### Density and volume per atom for a set of crystals of space group P-3m1

For 15 crystals of space group P-3m1, we calculated the density and volume per atom with CHGNet 0.3.0, using the chgnet package. The results are collected in the table. The column with the mean atomic mass was not calculated in the simulations but taken from the formula of each crystal.

\begin{tabular}{lrrr}
\hline
crystal & density (g/cm³) & mean atomic mass (u) & volume per atom (Å³) \\
\hline
Y2O3 & 5.40 & 45.16 & 13.886 \\
NaCu4S4 & 4.39 & 45.05 & 17.047 \\
Lu2O3 & 10.40 & 79.59 & 12.706 \\
AuPdSn2 & 10.15 & 135.20 & 22.127 \\
NiPd & 10.30 & 82.56 & 13.305 \\
AlIn2P3 & 4.86 & 58.26 & 19.889 \\
MnFeTe2 & 7.69 & 91.50 & 19.746 \\
Y2Se3 & 5.17 & 82.95 & 26.650 \\
MnPdTe2 & 7.71 & 104.14 & 22.438 \\
Sn3Te2Se & 6.13 & 115.05 & 31.167 \\
Fe2Ni & 8.21 & 56.79 & 11.490 \\
LaLuSc2O6 & 5.78 & 49.98 & 14.364 \\
K3ScV2O8 & 2.88 & 28.01 & 16.162 \\
Li2ZnO2 & 4.11 & 22.25 & 8.996 \\
Al3Pt2 & 9.60 & 94.22 & 16.304 \\
\hline
\end{tabular}

The mean atomic mass and the volume per atom tend to move together in this table, although not every pair of crystals follows the pattern. One exception is Lu2O3, whose mean atomic mass of 79.59 u is higher than the 45.05 u of NaCu4S4, whilst its volume per atom, 12.706 Å³, is smaller than 17.047 Å³.

Compare NiPd and Y2Se3. Their mean atomic mass is almost equal, at 82.56 u and 82.95 u, while the volume per atom is 13.305 Å³ for NiPd and 26.650 Å³ for Y2Se3. The volume per atom ranges from 8.996 Å³ for Li2ZnO2 to 31.167 Å³ for Sn3Te2Se. The 3 crystals that contain tellurium have a mean volume per atom of 24.450 Å³, the others one of 16.077 Å³.